**Computed maximum atomic spin moment and gap between filled and empty levels for point defects in crystals that contain barium**

This table gives the maximum atomic spin moment and gap between filled and empty levels of 9 point defects in crystals that contain barium. All values were calculated with HSEsol using VASP. The structures used here are those obtained from an earlier relaxation with PBEsol.

```
crystal     crystal structure                                            defect  max. spin moment of an atom (μB)  gap between filled and empty levels (eV)
Ba3TiFe2O9              P-3m1                        Ga-doped, cell of 30 atoms                             4.208                                     1.360
BaSrNiMoO6              F-43m                        Co-doped, cell of 40 atoms                             1.721                                     1.838
BaTiO3                   Pmm2  16.7% C, +1.5% biaxial strain in the (100) plane                             0.766                                     0.808
BaSrTi2O6                Amm2                                           8.33% N                             0.543                                     1.632
BaBrF                  P4/nmm                                            25% Te                             0.460                                     0.000
BaSrPI                    R3m                      Ba vacancy, cell of 27 atoms                             0.228                                     0.708
Ba3BiN               P6_3/mmc                                          16.7% Al                             0.156                                     0.332
Ba2Sn                    Pnma                        Cd-doped, cell of 24 atoms                             0.148                                     0.290
BaSr4O5                  Immm         O vacancy (site 3 of 3), cell of 29 atoms                             0.000                                     0.435
```

I obtain the largest maximum atomic spin moment for Ga-doped Ba3TiFe2O9, with 4.208 μB, and the smallest for the O vacancy in BaSr4O5, with 0.000 μB. The gap between filled and empty levels and the maximum atomic spin moment mostly rise together in this table: a larger gap between filled and empty levels usually goes with a larger maximum atomic spin moment. The tendency does not hold for the O vacancy in BaSr4O5 and BaBrF with 25% Te. The gap between filled and empty levels of the O vacancy in BaSr4O5 is larger (0.435 eV, against 0.000 eV for BaBrF with 25% Te). Its maximum atomic spin moment is smaller (0.000 μB, against 0.460 μB). I find a mean maximum atomic spin moment of 1.839 μB for the 3 crystals that contain titanium, and 0.452 μB for the rest.